For 10 sheets that contain titanium, the table gives the electron affinity and ionisation energy as calculated in GPAW 26.7.0 at the PBE level.

| crystal | electron affinity (eV) | ionisation energy (eV) |
|---|---|---|
| Hf3TiSe8 | 5.238 | 5.458 |
| TiSn2Se6 | 5.691 | 5.707 |
| TiCdBrCl5 | 5.736 | 7.551 |
| HfTiGe2Te8 | 3.967 | 4.493 |
| HfTiSe2S2 | 5.408 | 5.527 |
| TiSnF8 | 6.766 | 10.694 |
| HfTiSi2Te8 | 3.879 | 4.484 |
| Ti2PtSe3S3 | 5.181 | 5.313 |
| ZrTi3S8 | 5.713 | 5.969 |
| Ti3Se5S | 5.628 | 6.183 |

Crystals with a higher ionisation energy mostly have a larger electron affinity as well. Ti3Se5S and TiSn2Se6 run counter to this tendency. The ionisation energy of Ti3Se5S (6.183 eV) exceeds that of TiSn2Se6 (5.707 eV), whereas the electron affinity of Ti3Se5S (5.628 eV) is smaller than that of TiSn2Se6 (5.691 eV).